**Table of maximum shift of a host atom and defect formation energy for silicon vacancies**

For 9 silicon vacancies I ran MACE-MPA-0+D3(BJ) calculations in MACE. The table shows the resulting maximum shift of a host atom and defect formation energy.

```
crystal,crystal structure,defect,max. shift of a host atom (Å),defect formation energy (eV)
SrCaSi,Pnma,"Si vacancy, cell of 23 atoms",0.17,2.441
GeSiC2,R3m,"Si vacancy, cell of 27 atoms",0.17,2.942
SiC,P3m1,"Si vacancy (site 1 of 3), cell of 23 atoms",0.34,3.695
Si4SnC5,P3m1,"Si vacancy (site 1 of 4), cell of 29 atoms",0.33,5.799
Si3Ge3N8,Pm,"Si vacancy (site 1 of 3), cell of 27 atoms",0.88,10.610
Mg2SiO4,Pbam,"Si vacancy, cell of 27 atoms",0.27,13.546
SiO2,rutile,"Si vacancy, cell of 23 atoms",0.13,14.026
SiGeO4,P-42_1m,"Si vacancy, cell of 23 atoms",0.13,14.093
Th2SiGeO8,I-4m2,"Si vacancy, cell of 47 atoms",0.22,14.719
```

In this set, the maximum shift of a host atom and the defect formation energy don't seem to be connected in any obvious way. The defect energies are for neutral defects, with atoms exchanged with the pure elements.